For 12 crystals that contain lutetium, the density and mean nearest-neighbour distance were calculated with PBE using VASP 6.6.1. The values are given below.

```
crystal        structure  density (g/cm³)  mean nearest-neighbour distance (Å)
Lu3InPt3Sn2         Amm2            12.70                               2.8580
LuNi2        cubic Laves            10.89                               2.6513
LuInO3            I4/mcm             8.42                               2.1444
Lu4TiSe4O4          C2/m             7.88                               2.3077
LuNbN2F2           P-4m2             7.61                               2.0655
RbLuO2              R-3m             7.22                               2.4477
LuScIn2O6          P-3m1             6.63                               2.1423
LuScGa2O6          P-3m1             6.43                               2.0046
LuScAlGaO6            R3             6.34                               1.9655
LuY3O6                R3             6.18                               2.2199
CsRbLu2Se4           P-1             5.93                               3.0101
BaLuAl4Ge4          P2/m             5.17                               2.6560
```

In terms of density, Lu3InPt3Sn2 comes out on top with 12.70 g/cm³, and BaLuAl4Ge4 at the bottom with 5.17 g/cm³. When density is compared with mean nearest-neighbour distance, no clear pattern is found for these crystals.